Calculated values of effective electron mass and effective hole mass are reported here for 6 sheets that contain tellurium. They were obtained with VASP at the r2SCAN level. Structural relaxation had been carried out with r2SCAN+rVV10 before the present calculations.

```
crystal               form  electron mass (mₑ)  hole mass (mₑ)
GeSnSb4Te8    single layer               0.098           0.384
SnBiSbTe4         2 layers               0.134           0.287
Ge2Sb4Te5Se3  single layer               0.141           0.351
WMoTe4            2 layers               0.409           0.493
MoTe4Br       single layer               0.471           0.660
MoTeSe        single layer               0.574           0.758
```

The effective hole mass ranges from 0.287 mₑ for SnBiSbTe4 to 0.758 mₑ for MoTeSe. In most cases, a crystal whose effective hole mass is larger also has an effective electron mass that is larger. A comparison of GeSnSb4Te8 and SnBiSbTe4 runs against this tendency. GeSnSb4Te8 has the larger effective hole mass of the two (0.384 mₑ against 0.287 mₑ), while its effective electron mass (0.098 mₑ) is smaller than that of SnBiSbTe4 (0.134 mₑ). The 3 crystals that contain molybdenum have a mean effective hole mass of 0.637 mₑ, compared with 0.341 mₑ for the remainder.